The values below are calculated with r2SCAN in the unnamed code and cover the outward shift of the neighbours and defect formation energy of 19 point defects in crystals that contain tungsten.

```
crystal     crystal structure                                                                  defect  mean outward shift of neighbours (Å)  defect formation energy (eV)
Nb2WSi3C6                P3m1                                      Nb-on-W antisite, cell of 48 atoms                                   0.1                          -1.2
RuWN2                    P3m1                               W vacancy (site 1 of 2), cell of 31 atoms                                   0.0                          -0.6
TiCuW                    P3m1                                      Ti-on-W antisite, cell of 27 atoms                                   0.0                          -0.4
W2MoSi4Ge2               Fmm2  Ge-on-Si antisite (next to 1 Ge, 3 Mo, 4 Si and 2 W), cell of 27 atoms                                   0.0                           0.6
WMo2Si6                  C222               Si vacancy (next to 2 Mo, 5 Si and 3 W), cell of 35 atoms                                  -0.1                           1.3
AlW2N                P6_3/mmc                                      W-on-Al antisite, cell of 32 atoms                                   0.0                           1.4
WSiGe                      Cm                     Si vacancy (next to 5 Ge and 5 W), cell of 35 atoms                                   0.0                           1.8
NbWTe4                      –              Te vacancy (next to 1 Nb and 2 W), sheet, cell of 35 atoms                                  -0.3                           2.3
Ta2W2Si7Ge                 Cm                              Si vacancy (site 3 of 7), cell of 35 atoms                                   0.0                           2.6
WSeS                        –                                     Se vacancy, sheet, cell of 35 atoms                                   0.0                           2.6
RuWSi                   P-62m                              Si vacancy (9-fold site), cell of 26 atoms                                  -0.1                           2.9
Nb3WSi8                  Immm                              Si vacancy (site 3 of 3), cell of 35 atoms                                   0.0                           3.0
TiW                    P2_1/m                                            Ti vacancy, cell of 31 atoms                                   0.0                           3.1
W7Mo                     C2/m                                            Mo vacancy, cell of 31 atoms                                   0.0                           3.5
Ta4WMo5                P4/mmm                              Mo vacancy (site 1 of 3), cell of 39 atoms                                   0.0                           3.6
Al2WMo5                 P-4m2                              Mo vacancy (site 1 of 2), cell of 31 atoms                                   0.0                           3.6
Ta8W                   I4/mmm                             Ta vacancy (14-fold site), cell of 26 atoms                                   0.0                           3.9
TiIr2WO8                 Immm                      O vacancy (next to 2 Ir and 1 W), cell of 23 atoms                                  -0.1                           4.3
TaWSe4                      –                                     Ta vacancy, sheet, cell of 35 atoms                                   0.1                           5.6
```

The defect formation energy ranges from -1.2 eV for the Nb-on-W antisite in Nb2WSi3C6 to 5.6 eV for the Ta vacancy in TaWSe4. No consistent trend links the outward shift of the neighbours to the defect formation energy among the crystals listed. We consider neutral defects only, and the energies assume atoms exchanged with the pure elements.